Below are 10 silicon interstitials, each with its maximum shift of a host atom and defect formation energy as calculated with PBEsol in GPAW 26.7.0.

```
crystal   crystal structure                             defect  max. shift of a host atom (Å)  defect formation energy (eV)
Li15Si4               I-43d  Si interstitial, cell of 39 atoms                            2.5                          1.16
Si3GeC2                P3m1  Si interstitial, cell of 25 atoms                            2.3                          0.80
Si14GePb              P-42m  Si interstitial, cell of 33 atoms                            2.3                          2.25
Si5Ge7                   Pm  Si interstitial, cell of 25 atoms                            1.1                          3.25
Co3NiSi8               Pmmm  Si interstitial, cell of 25 atoms                            0.3                          3.00
Si3Ge                  C2/m  Si interstitial, cell of 33 atoms                            0.3                          3.35
Si5Ge3                   Pm  Si interstitial, cell of 33 atoms                            0.2                          3.19
SiGe2Sn               P-4m2  Si interstitial, cell of 33 atoms                            0.2                          2.80
Si3Ge4Sn              P-43m  Si interstitial, cell of 33 atoms                            0.2                          3.26
Si                  diamond  Si interstitial, cell of 33 atoms                            0.1                          3.34
```

Crystals with a higher defect formation energy mostly have a smaller maximum shift of a host atom. The Si interstitial in SiGe2Sn and the Si interstitial in Si5Ge7 are one counterexample. The defect formation energy of the Si interstitial in Si5Ge7 (3.25 eV) is higher than that of the Si interstitial in SiGe2Sn (2.80 eV), but the maximum shift of a host atom of the Si interstitial in Si5Ge7 (1.1 Å) is larger than that of the Si interstitial in SiGe2Sn (0.2 Å). Compare the Si interstitial in Si3Ge with the Si interstitial in Si5Ge3 as well. The defect formation energy is higher for the Si interstitial in Si3Ge (3.35 eV) than for the Si interstitial in Si5Ge3 (3.19 eV), and still the maximum shift of a host atom of the Si interstitial in Si3Ge is larger: 0.3 Å against 0.2 Å. The defect formation energy ranges from 0.80 eV for the Si interstitial in Si3GeC2 up to 3.35 eV for the Si interstitial in Si3Ge. Defect energies refer to neutral defects, with atoms exchanged against the pure elements.